## Crystals of three elements: effective electron mass, effective hole mass and band gap

For 9 crystals of three elements we calculated the effective electron mass, effective hole mass and band gap with WC in GPAW, and the results are gathered in the table below. Before these calculations, all structures were relaxed with PBEsol. While the other values are calculated, the mean atomic mass is read off from the composition given by the formula.

\begin{tabular}{lrrrrr}
\hline
crystal & structure & electron mass (mₑ) & hole mass (mₑ) & mean atomic mass (u) & band gap (eV) \\
\hline
ZnPb2Se3 & P3m1 & 0.427 & 0.528 & 119.45 & 0.550 \\
Ti3SnSe8 & P-4 & 0.984 & 1.243 & 74.51 & 0.858 \\
GaBiO3 & R3c & 0.596 & 1.498 & 65.34 & 2.970 \\
Al2GaAs3 & P3m1 & 0.076 & 0.164 & 58.08 & 1.058 \\
Zn6TeS5 & P31m & 0.161 & 0.384 & 56.68 & 1.678 \\
Si9Ge2Sn & Cm & 0.261 & 0.174 & 43.06 & 0.313 \\
ScInO3 & C2/m & 0.412 & 2.705 & 41.55 & 2.881 \\
LuAl3O6 & R3 & 0.389 & 2.363 & 35.19 & 4.985 \\
Si7GeC8 & P3m1 & 0.360 & 0.628 & 22.83 & 1.894 \\
\hline
\end{tabular}

There is a general tendency for the band gap to be larger in crystals whose effective hole mass is larger, with some exceptions. ZnPb2Se3 and Al2GaAs3 break the pattern: ZnPb2Se3 has the larger effective hole mass of the two (0.528 mₑ versus 0.164 mₑ), and still its band gap (0.550 eV) is smaller than that of Al2GaAs3 (1.058 eV). For the 3 crystals that contain oxygen, the band gap averages 3.612 eV, whereas the other crystals come to 1.058 eV on average.